The table below lists the formation energy, lattice parameter a and density of 6 crystals of space group I-4 that contain arsenic, as calculated with HSE06 in VASP. The mean atomic mass is taken from the chemical formula and does not depend on the calculations.

```
crystal     formation energy (eV/atom)   a (Å)  density (g/cm³)  mean atomic mass (u)
MgHgPb2As4                     -0.0836  6.1844             6.61                   117
MgHgGe2As4                     -0.2003  5.9542             5.58                    84
MgHgSn2As4                     -0.2425  6.1121             5.66                    95
Zn2GeSnAs4                     -0.2575  5.7806             5.38                    78
Be2SiGeAs4                     -0.2913  5.3558             4.52                    52
Mg2SiSnAs4                     -0.4064  5.9880             4.05                    62
```

In general, a larger lattice parameter a goes along with a higher mean atomic mass in these crystals, with some exceptions. Not every pair fits the tendency. The lattice parameter a of Mg2SiSnAs4 (5.9880 Å) is larger than that of MgHgGe2As4 (5.9542 Å), but the mean atomic mass of Mg2SiSnAs4, 62 u, is lower than the 84 u found for MgHgGe2As4. The series MgHgGe2As4 5.9542 Å, MgHgSn2As4 6.1121 Å, MgHgPb2As4 6.1844 Å differs in a single element that descends one group, and along it the lattice parameter a goes up each time.